The table holds calculated lattice parameter a and density. It covers 9 crystals with the cubic perovskite structure. The calculations used PET-MAD-S 1.6 in UPET 0.3.1. The mean atomic mass is not a calculated result. It follows from the formula.

| crystal | a (Å) | mean atomic mass (u) | density (g/cm³) |
|---|---|---|---|
| CaTiO3 | 3.850 | 27.2 | 3.954 |
| SrTiO3 | 3.906 | 36.7 | 5.114 |
| KWO3 | 3.930 | 54.2 | 7.414 |
| KMgH3 | 3.982 | 13.3 | 1.747 |
| BaTiO3 | 3.994 | 46.6 | 6.079 |
| CaHfO3 | 4.077 | 53.3 | 6.533 |
| BaZrS3 | 5.029 | 64.9 | 4.239 |
| CaTlBr3 | 5.628 | 96.8 | 4.510 |
| KSnI3 | 6.186 | 107.7 | 3.777 |

The lattice parameter a is largest for KSnI3, 6.186 Å, and smallest for CaTiO3, 3.850 Å. In most cases a higher mean atomic mass goes with a larger lattice parameter a. This is a tendency, not a law. Compare SrTiO3 and KMgH3. The mean atomic mass of SrTiO3 is higher: 36.7 u against 13.3 u. But its lattice parameter a is smaller: 3.906 Å against 3.982 Å.